Transverse speed of sound, maximum zone-centre phonon frequency without LO shift and density of crystals of four elements

We calculated the transverse speed of sound, maximum zone-centre phonon frequency without LO shift and density of 17 crystals of four elements. The method was MACE-MPA-0, and the runs were done in MACE 0.3.16.

```
crystal             transverse speed of sound (km/s)  max. phonon at Γ, no LO shift (cm⁻¹)  density (g/cm³)
KNa7B4O10 (P1)                                   2.9                                  1301             2.45
Ga2In2SiO8 (C2/m)                                3.3                                   835             5.38
ScAl6GaN8 (C2/m)                                 5.8                                   767             4.45
K2NbBiO6 (Fm-3m)                                 3.9                                   746             5.49
TiSiPb2O6 (Fm-3m)                                3.2                                   726             8.42
GaInCu2O4 (P-3m1)                                2.7                                   658             6.02
K2NbBiO6 (R3)                                    2.4                                   646             4.68
Ba2RuPbO6 (P4/mmm)                               2.8                                   619             7.42
HfVCN (P4/mmm)                                   4.1                                   584             9.85
HfNb2VN4 (Pmm2)                                  3.8                                   574             9.31
Ca2Zn2CdO5 (R3m)                                 2.1                                   530             4.30
TaAlCo5Ru (Pmm2)                                 2.7                                   312            10.23
NbAlCoRh (P4mm)                                  3.2                                   305             8.36
CoNi2RuGe4 (Pm)                                  2.7                                   258             8.39
InNi2CuSb (P3m1)                                 2.3                                   229             8.55
Sc2GaAuGe2 (Pmm2)                                2.0                                   227             7.44
Mn2In8CuAg (P422)                                1.6                                   180             7.72
```

- KNa7B4O10 has the highest maximum zone-centre phonon frequency without LO shift here, 1301 cm⁻¹. Mn2In8CuAg has the lowest, 180 cm⁻¹.
- The maximum zone-centre phonon frequency without LO shift and the transverse speed of sound tend to move together. A higher maximum zone-centre phonon frequency without LO shift usually comes with a higher transverse speed of sound. There can be exceptions.
- Not every pair follows this. For KNa7B4O10, the maximum zone-centre phonon frequency without LO shift is 1301 cm⁻¹, above the 584 cm⁻¹ of HfVCN. But the transverse speed of sound of KNa7B4O10 is 2.9 km/s, which is lower than the 4.1 km/s of HfVCN.
- Likewise for K2NbBiO6 (R3) compared with NbAlCoRh. The higher maximum zone-centre phonon frequency without LO shift belongs to K2NbBiO6 (R3), with 646 cm⁻¹ against 305 cm⁻¹. Its transverse speed of sound should then follow the tendency. Instead it is lower, with 2.4 km/s against 3.2 km/s for NbAlCoRh.